Crystals of space group C222 that contain silicon: minimum optical phonon frequency, mean nearest-neighbour distance, formation energy and shear modulus

For 9 crystals of space group C222 that contain silicon I calculated the minimum optical phonon frequency, mean nearest-neighbour distance, formation energy and shear modulus with PET-OMat-S, using UPET, and collected the results in the table below.

```json
[
  {"crystal": "Si11Sn", "min. optical phonon at Γ (cm⁻¹)": 21.8, "mean nearest-neighbour distance (Å)": 2.490, "formation energy (eV/atom)": 0.34, "shear modulus (GPa)": 29.31},
  {"crystal": "Si2Ge3Sn", "min. optical phonon at Γ (cm⁻¹)": 60.6, "mean nearest-neighbour distance (Å)": 2.476, "formation energy (eV/atom)": 0.07, "shear modulus (GPa)": 41.30},
  {"crystal": "ZrHfTi2Si8", "min. optical phonon at Γ (cm⁻¹)": 97.5, "mean nearest-neighbour distance (Å)": 2.599, "formation energy (eV/atom)": -0.50, "shear modulus (GPa)": 90.39},
  {"crystal": "Hf3VSi8", "min. optical phonon at Γ (cm⁻¹)": 118.8, "mean nearest-neighbour distance (Å)": 2.577, "formation energy (eV/atom)": -0.44, "shear modulus (GPa)": 95.33},
  {"crystal": "Hf3TaSi8", "min. optical phonon at Γ (cm⁻¹)": 115.5, "mean nearest-neighbour distance (Å)": 2.605, "formation energy (eV/atom)": -0.47, "shear modulus (GPa)": 99.69},
  {"crystal": "Hf3NbSi8", "min. optical phonon at Γ (cm⁻¹)": 115.2, "mean nearest-neighbour distance (Å)": 2.604, "formation energy (eV/atom)": -0.49, "shear modulus (GPa)": 99.80},
  {"crystal": "TaNb3Si8", "min. optical phonon at Γ (cm⁻¹)": 141.7, "mean nearest-neighbour distance (Å)": 2.567, "formation energy (eV/atom)": -0.53, "shear modulus (GPa)": 123.59},
  {"crystal": "Ta2WSi6", "min. optical phonon at Γ (cm⁻¹)": 123.1, "mean nearest-neighbour distance (Å)": 2.564, "formation energy (eV/atom)": -0.40, "shear modulus (GPa)": 135.46},
  {"crystal": "NbMo2Si6", "min. optical phonon at Γ (cm⁻¹)": 174.1, "mean nearest-neighbour distance (Å)": 2.555, "formation energy (eV/atom)": -0.48, "shear modulus (GPa)": 137.52}
]
```

- If you sort by shear modulus, NbMo2Si6 comes out on top with 137.52 GPa and Si11Sn at the bottom with 29.31 GPa.
- There is a general tendency for the minimum optical phonon frequency to be higher when the shear modulus is higher, but it is a tendency, not a strict rule.
- Hf3NbSi8 and Hf3VSi8 go against the trend. The shear modulus is higher for Hf3NbSi8 (99.80 GPa versus 95.33 GPa), but the minimum optical phonon frequency of Hf3NbSi8 (115.2 cm⁻¹) is lower than that of Hf3VSi8 (118.8 cm⁻¹).
- The mean shear modulus is 120.30 GPa for the 3 crystals that contain niobium and 81.91 GPa for all the others.